What follows is a table of 15 films with (100) faces. The minimum direct gap and surface energy given for each were calculated in Quantum ESPRESSO with PBEsol.

| crystal | crystal structure | film | minimum direct gap (eV) | surface energy (J/m²) |
|---|---|---|---|---|
| MgZnHg3Te5(100) | Imm2 | 9.1 Å | 0.98 | 0.223 |
| CdPbSe2(100) | Pmn2_1 | 4.0 Å | 1.04 | 0.242 |
| MgZnHgTe3(100) | Imm2 | 8.9 Å | 1.31 | 0.269 |
| Zn2GeSn2O8(100) | C2/m | 15.6 Å | 1.82 | 0.280 |
| Cd3Te2Se(100) | I-4m2 | 6.7 Å | 1.33 | 0.307 |
| AlInAs2(100) | Pmn2_1 | 4.2 Å | 1.63 | 0.550 |
| Ga2InB2P5(100) | I-4m2 | 3.6 Å | 0.91 | 0.663 |
| HfTiO4(100) | I-4m2 | 7.8 Å | 3.35 | 0.758 |
| Ga3As2P(100) | Pmn2_1 | 5.9 Å | 0.76 | 0.783 |
| Al5As4P(100) | Imm2 | 6.0 Å | 0.51 | 0.898 |
| SnSiO4(100) | P-42_1m | 8.9 Å | 1.96 | 1.042 |
| YTaO4(100) | P2_1 | 15.3 Å | 2.90 | 1.226 |
| Al4GaP5(100) | I-4 | 13.0 Å | 1.02 | 1.560 |
| MgZn4O5(100) | I-4 | 7.2 Å | 1.37 | 1.759 |
| AlIn2Cu3O6(100) | C2/m | 14.1 Å | 0.19 | 1.784 |

The minimum direct gap spans a range from 0.19 eV for AlIn2Cu3O6(100) up to 3.35 eV for HfTiO4(100). For the crystals at hand, the surface energy does not follow the minimum direct gap in any recognisable way. CdPbSe2(100) and Al4GaP5(100) have nearly the same minimum direct gap, 1.04 eV and 1.02 eV, but clearly different surface energy: 0.242 J/m² for CdPbSe2(100) and 1.560 J/m² for Al4GaP5(100).